Calculations with r2SCAN in VASP 6.6.1 gave the effective electron mass, phonon-limited hole mobility at 300 K and lattice thermal conductivity at 300 K of 6 crystals with the zinc-blende structure shown in the table. Mobilities combine HSE06 bands (VASP) with GGA electron–phonon couplings (Quantum ESPRESSO).

```
crystal	electron mass (mₑ)	hole mobility at 300 K (cm²/(V s))	lattice thermal conductivity at 300 K (W/(m K))
ZnTe	0.11	143.79	21.35
GaAs	0.05	417.13	43.63
ZnSe	0.13	68.30	19.73
InP	0.07	164.83	78.07
GaN	0.17	93.95	216.10
ZnS	0.20	44.20	35.38
```

In most cases, the higher the phonon-limited hole mobility at 300 K, the smaller the effective electron mass. GaN departs from the tendency relative to ZnSe: phonon-limited hole mobility at 300 K 93.95 cm²/(V s) against 68.30 cm²/(V s), effective electron mass 0.17 mₑ against 0.13 mₑ. Its effective electron mass is thus larger although its phonon-limited hole mobility at 300 K is higher.

In the series ZnS 0.20 mₑ, ZnSe 0.13 mₑ, ZnTe 0.11 mₑ, one element is replaced by the next heavier member of its group, and effective electron mass falls at each step. Effective electron mass: maximum 0.20 mₑ for ZnS, minimum 0.05 mₑ for GaAs. The 3 crystals that contain zinc have a mean effective electron mass of 0.15 mₑ. For the others, the mean is 0.10 mₑ.